We ran PBEsol calculations in SIESTA for 9 crystals of space group I-4 and report their density and elastic constant C13 in the following table.

```
crystal      density (g/cm³)  C13 (GPa)
HfTiS4                   3.8      14.78
AlPS4                    2.4      26.09
VBS4                     2.7      24.27
AlGaAg2Te4               5.7      44.72
AlPSe4                   4.0      22.77
AlCdCuHgSe4              6.1      59.46
NiCu2PbS4                5.6      72.18
BiPS4                    4.4      32.30
ZnCdCl4                  3.2       9.49
```

The density and the elastic constant C13 broadly follow each other in this table: where one is higher, the other is mostly higher. An example that does not fit is HfTiS4, whose density (3.8 g/cm³) is higher than that of AlPS4 (2.4 g/cm³), although its elastic constant C13 (14.78 GPa) is lower than that of AlPS4 (26.09 GPa).

Whether all of these crystals can be made is not something these calculations answer. Some of them exist only on paper.